Calculated density of states near the Fermi level and Fermi velocity of crystals of two elements

For 10 crystals of two elements we calculated the density of states near the Fermi level and Fermi velocity with r2SCAN+D4, using VASP 6.6.1, and collected the results in the table below. All crystal structures were first relaxed with r2SCAN+D3(BJ), and the calculations were then done on those structures. Unlike the other columns, the mean atomic mass does not come from the calculations but from the formula of each crystal.

```
crystal,structure,DOS within 0.2 eV of the Fermi level (states/eV per atom),mean atomic mass (u),mean Fermi velocity (×10⁵ m/s)
GaSe,rock salt,0.40,74.35,10.0
CuSe,P4/nmm,0.67,71.26,4.6
CuSe,zinc blende,0.78,71.26,5.5
CuSe,wurtzite,0.72,71.26,5.0
GaSe,NiAs type,0.27,74.35,8.7
HgF,rock salt,0.43,109.79,5.9
HgF,wurtzite,0.27,109.79,7.2
HgF,zinc blende,0.39,109.79,6.3
CuTe,Pmmn,0.33,95.57,7.6
CuO2,R-3m,0.89,31.85,2.3
```

Across the table, a higher Fermi velocity tends to go with a lower density of states near the Fermi level. GaSe (rock salt) and HgF (wurtzite) are an example where the tendency fails: the Fermi velocity of GaSe (rock salt) is higher (10.0 ×10⁵ m/s against 7.2 ×10⁵ m/s), and still its density of states near the Fermi level, 0.40 states/eV per atom, is higher than the 0.27 states/eV per atom found for HgF (wurtzite). Likewise, the Fermi velocity of CuSe (zinc blende) (5.5 ×10⁵ m/s) is higher than the Fermi velocity of CuSe (P4/nmm) (4.6 ×10⁵ m/s), whereas the density of states near the Fermi level of CuSe (zinc blende) (0.78 states/eV per atom) is higher than that of CuSe (P4/nmm) (0.67 states/eV per atom).